The table lists band gap, ionisation energy and electron affinity for 11 films that contain calcium. I calculated every value with LDA, running VASP. All structures had been relaxed beforehand with PBEsol.

| crystal | crystal structure | film | band gap (eV) | ionisation energy (eV) | electron affinity (eV) |
|---|---|---|---|---|---|
| CaH2(110) | fluorite | 11.4 Å | 0.4 | 3.03 | 2.66 |
| Sr2Ca2SiGe(100) | Pmn2_1 | 9.8 Å | 0.2 | 3.07 | 2.87 |
| CaLiP(10-10) | P-62m | 6.0 Å | 0.7 | 3.29 | 2.59 |
| SrCaH4(010) | Pmc2_1 | 20.8 Å | 2.6 | 4.06 | 1.42 |
| CaPbS2(11-20) | R-3m | 6.1 Å | 0.2 | 4.13 | 3.88 |
| Ca2SbCl(11-20) | P3m1 | 11.4 Å | 1.1 | 4.18 | 3.08 |
| Sr2Ca2H7Cl(010) | – | 14 Å, Cl at the surface | 2.8 | 5.61 | 2.78 |
| Ca3Mo3Se4O8(001) | – | 8 Å, Se at the surface | 0.9 | 5.93 | 5.01 |
| Ca3Mo3S4O8(001) | – | 8 Å, S at the surface | 1.6 | 6.68 | 5.07 |
| CaMoO4(001) | – | 8 Å, O at the surface | 3.3 | 7.75 | 4.46 |
| CaF2(001) | Pnma | 10.4 Å | 6.6 | 8.09 | 1.44 |

Looking at ionisation energy, CaF2(001) comes out highest at 8.09 eV and CaH2(110) lowest at 3.03 eV. Where the ionisation energy is higher, the band gap tends to be larger too. Ca3Mo3Se4O8(001) doesn't follow this. Its ionisation energy is higher than that of SrCaH4(010) (5.93 eV against 4.06 eV), yet its band gap, 0.9 eV, is smaller than the 2.6 eV of SrCaH4(010). The same goes for CaPbS2(11-20) compared with CaLiP(10-10). Its ionisation energy is higher, 4.13 eV versus 3.29 eV, but its band gap, at 0.2 eV, is smaller than the 0.7 eV of CaLiP(10-10). Averaged over the 3 crystals that contain molybdenum, the ionisation energy comes to 6.79 eV. For the rest it is 4.43 eV.